**Table of Poisson's ratio and mean nearest-neighbour distance for crystals that contain tungsten**

Each of the 6 crystals that contain tungsten in the table was calculated with rVV10 in VASP 6.6.1, and the columns give the Poisson's ratio and mean nearest-neighbour distance that came out.

| crystal | Poisson's ratio | mean nearest-neighbour distance (Å) |
|---|---|---|
| WTeSe (P6_3mc) | 0.225 | 2.65 |
| WMoSe4 (P-6m2) | 0.239 | 2.58 |
| WMoSe2S2 (P3m1) | 0.238 | 2.51 |
| WMoSe2S2 (P-6m2) | 0.239 | 2.51 |
| WMo3S8 (P-6m2) | 0.241 | 2.44 |
| WSe3 (Cmcm) | 0.260 | 2.42 |

WTeSe has the largest mean nearest-neighbour distance in the table, at 2.65 Å, and WSe3 has the smallest mean nearest-neighbour distance, at 2.42 Å. The mean nearest-neighbour distance and the Poisson's ratio broadly run against each other here. Where the mean nearest-neighbour distance is larger, the Poisson's ratio is mostly lower. An example that breaks the trend is WMoSe4, which has a larger mean nearest-neighbour distance than WMoSe2S2 (P3m1) (2.58 Å and 2.51 Å) but a Poisson's ratio that is higher (0.239 and 0.238).